Calculated values of the density of states near the Fermi level and defect formation energy for 8 point defects in crystals that contain indium are summarized below. The calculations used PBE as implemented in GPAW.

| crystal | crystal structure | defect | DOS within 0.4 eV of the Fermi level (states/eV per atom) | defect formation energy (eV) |
|---|---|---|---|---|
| Ga2InBi3 | P3m1 | Bi vacancy (next to 4 Ga), cell of 23 atoms | 0.254 | 1.9 |
| In3Sb2P | P3m1 | In-on-Sb antisite (site 1 of 2), cell of 24 atoms | 0.184 | 1.1 |
| GaIn2Te3 | Immm | Te-on-In antisite, cell of 30 atoms | 0.429 | 0.9 |
| InSbTe3 | P-1 | Sb-on-Te antisite (next to 3 In, 2 Sb and 1 Te), cell of 30 atoms | 0.356 | 0.4 |
| ZnInAg6 | P4/mmm | Zn-on-In antisite, cell of 32 atoms | 0.301 | 0.1 |
| In2SbAs | R-3m | As-on-Sb antisite, cell of 28 atoms | 0.534 | 0.0 |
| LiIn2Pt | Heusler | Li-on-In antisite, cell of 32 atoms | 0.268 | -0.6 |
| In2SN | R-3m | N vacancy, cell of 27 atoms | 0.226 | -0.8 |

Sorting the crystals by defect formation energy does not bring any clear order into their densities of states near the Fermi level. The defect formation energy ranges from -0.8 eV for the N vacancy in In2SN to 1.9 eV for the Bi vacancy in Ga2InBi3.

Only neutral defects are considered, and the pure elements serve as the source and sink for the exchanged atoms.